Using the chgnet package with CHGNet 0.3.0, we calculated the density, lattice parameter c and volume per atom of 11 crystals of space group P-42m. Here are the numbers.

| crystal | density (g/cm³) | c (Å) | volume per atom (Å³) |
|---|---|---|---|
| ZnCdHg2Te4 | 6.488 | 6.58 | 34.85 |
| NaLi2TiCuSe4 | 3.371 | 5.76 | 25.41 |
| AlGaIn2P4 | 4.058 | 5.65 | 23.03 |
| Al2GaInP4 | 3.439 | 5.56 | 21.87 |
| Li2VCuS4 | 2.283 | 5.39 | 23.33 |
| ZrHf3O8 | 9.136 | 5.28 | 11.43 |
| ZrHf2TiO8 | 7.839 | 5.13 | 11.02 |
| Hf2TiNbO8 | 7.931 | 5.02 | 10.92 |
| Hf2TiMoO8 | 8.018 | 5.00 | 10.85 |
| Hf2TiGeO8 | 7.956 | 4.82 | 10.53 |
| Ti4H5 | 3.996 | 4.51 | 9.07 |

On the whole, the volume per atom goes up with the lattice parameter c: where the lattice parameter c is larger, the volume per atom is mostly larger too. The trend does not hold for AlGaIn2P4 and Li2VCuS4. The lattice parameter c is 5.65 Å for AlGaIn2P4 and 5.39 Å for Li2VCuS4, while the volume per atom is 23.03 Å³ for AlGaIn2P4, which is smaller than the 23.33 Å³ of Li2VCuS4. The 6 crystals that contain titanium have a mean lattice parameter c of 5.04 Å, compared with 5.69 Å for the others.